### Films that contain calcium compared by electron affinity, mean nearest-neighbour distance and band gap

Using VASP and the r2SCAN method, we computed the electron affinity, mean nearest-neighbour distance and band gap for 10 films that contain calcium, and the table gathers them in one place.

| crystal | crystal structure | film | electron affinity (eV) | mean nearest-neighbour distance (Å) | band gap (eV) |
|---|---|---|---|---|---|
| CaSO4(001) | Cmcm | 3.5 Å | 1.534 | 1.6335 | 5.629 |
| CaAl2O4(010) | P2_1/m | 7.5 Å | 1.023 | 1.9306 | 4.571 |
| CaLaAlO4(100) | I4mm | 5.6 Å | 1.555 | 2.0119 | 2.460 |
| Ba2CaMoO6(110) | Fm-3m | 5.9 Å | 2.033 | 2.0979 | 2.881 |
| Ca2AuN(110) | Cmcm | 6.8 Å | 2.263 | 2.4120 | 0.271 |
| CaZn2P2(10-11) | P-3m1 | 6.1 Å | 3.822 | 2.4256 | 1.222 |
| CaCl2(001) | Pnnm | 4.1 Å | 2.028 | 2.6261 | 6.299 |
| Ca4Bi2O(100) | I4/mmm | 9.4 Å | 2.654 | 2.6990 | 0.434 |
| CaZn2Sb2(10-11) | P-3m1 | 10.2 Å | 3.420 | 2.7389 | 0.693 |
| CaI2(001) | Pnnm | 4.5 Å | 2.354 | 3.0363 | 4.697 |

Crystals with a larger mean nearest-neighbour distance tend to have a larger electron affinity as well. One exception is CaI2(001). Its mean nearest-neighbour distance of 3.0363 Å is larger than the 2.4256 Å of CaZn2P2(10-11), but its electron affinity, at 2.354 eV, is smaller than that of CaZn2P2(10-11), at 3.822 eV. The crystals Ca2AuN(110) and CaZn2P2(10-11) have nearly the same mean nearest-neighbour distance, 2.4120 Å and 2.4256 Å, yet their electron affinity differs clearly: 2.263 eV against 3.822 eV. The mean nearest-neighbour distance ranges from 1.6335 Å for CaSO4(001) up to 3.0363 Å for CaI2(001).